Calculated minimum direct gap and effective electron mass for crystals of space group R-3m

Take 8 crystals of space group R-3m. Their minimum direct gap and effective electron mass were worked out with PBE+D3(BJ) in CP2K 2026.2, and that is what the table shows. Before any of this, the structures had been relaxed with a different method, PBE. Keep in mind that the mean atomic mass is fixed by the formula and isn't calculated.

```
crystal  mean atomic mass (u)  minimum direct gap (eV)  electron mass (mₑ)
Li7AgO4                  18.4                     2.61               0.831
Na7AgO4                  27.7                     1.04               0.445
CsK3Cl4                  49.0                     4.87               0.440
Cu7AgO4                  51.4                     0.33               1.104
Sr2NF                    52.1                     1.62               0.329
RbBiO2                   81.6                     1.63               0.338
RbBiS2                   89.6                     1.74               0.244
RbBiSe2                 113.1                     1.44               0.178
```

In this table the minimum direct gap and the mean atomic mass don't show any clear relation to each other.